In the following table, 13 films that contain tungsten are compared by their mean nearest-neighbour distance and surface energy, each value calculated with PBEsol in the unnamed code.

| crystal | crystal structure | film | mean nearest-neighbour distance (Å) | surface energy (J/m²) |
|---|---|---|---|---|
| NbW8(100) | I4/mmm | 9.5 Å | 2.64 | 4.32 |
| NbW2Mo3(100) | C2/m | 19.0 Å | 2.68 | 4.00 |
| W4Mo(0001) | R-3m | 4.5 Å | 2.48 | 3.85 |
| TaWC(11-20) | P3m1 | 4.6 Å | 2.07 | 3.74 |
| Ir3W(10-11) | P6_3/mmc | 6.4 Å | 2.61 | 3.65 |
| WMo(010) | Imma | 6.7 Å | 2.66 | 3.44 |
| TaWMo2(110) | Heusler | 4.5 Å | 2.58 | 3.14 |
| RuW(11-20) | R-3m | 4.1 Å | 2.50 | 3.06 |
| TaWSi4(010) | Cmmm | 4.0 Å | 2.50 | 2.51 |
| CrW2MoN4(010) | Cm | 7.1 Å | 2.04 | 2.36 |
| NbWSi2C4(11-20) | P3m1 | 4.7 Å | 1.89 | 2.17 |
| NbWO4(100) | Cmmm | 7.0 Å | 1.93 | 1.48 |
| TiWO4(100) | Cmmm | 13.3 Å | 1.91 | 0.94 |

With 4.32 J/m², NbW8(100) shows the highest surface energy of the set, whereas TiWO4(100), at 0.94 J/m², shows the lowest surface energy. Where the mean nearest-neighbour distance is larger, the surface energy is mostly higher too. For WMo(010) and W4Mo(0001) the tendency does not hold. With 2.66 Å, the mean nearest-neighbour distance of WMo(010) is larger than the 2.48 Å of W4Mo(0001), yet its surface energy, 3.44 J/m², is lower than 3.85 J/m².